Here are 9 crystals of space group Pm that contain sulfur. For each one the table gives the lattice parameter b, lattice parameter c and band gap. These are calculated values, from vdW-DF-C09 runs in SIESTA.

```
crystal	b (Å)	c (Å)	band gap (eV)
Pt4Te2Se3S3	3.751	13.0121	0.00
LuVS6	3.371	9.0056	0.00
Bi4Se5S	4.158	9.7794	0.29
Bi4SeS5	4.064	9.4560	0.35
Ta3VS10	4.443	14.3518	0.43
Sn4Se3S	4.172	11.4466	0.52
Ge4Se3S	3.865	10.7467	0.58
Bi4Se3SCl4	4.030	11.2272	1.56
Bi4SeS3Cl4	4.027	10.0049	1.57
```

The band gap says little about the lattice parameter b here. The two do not follow each other in any clear way. Split the table in two. The 4 crystals that contain bismuth have a mean band gap of 0.94 eV. The others have a mean of 0.31 eV.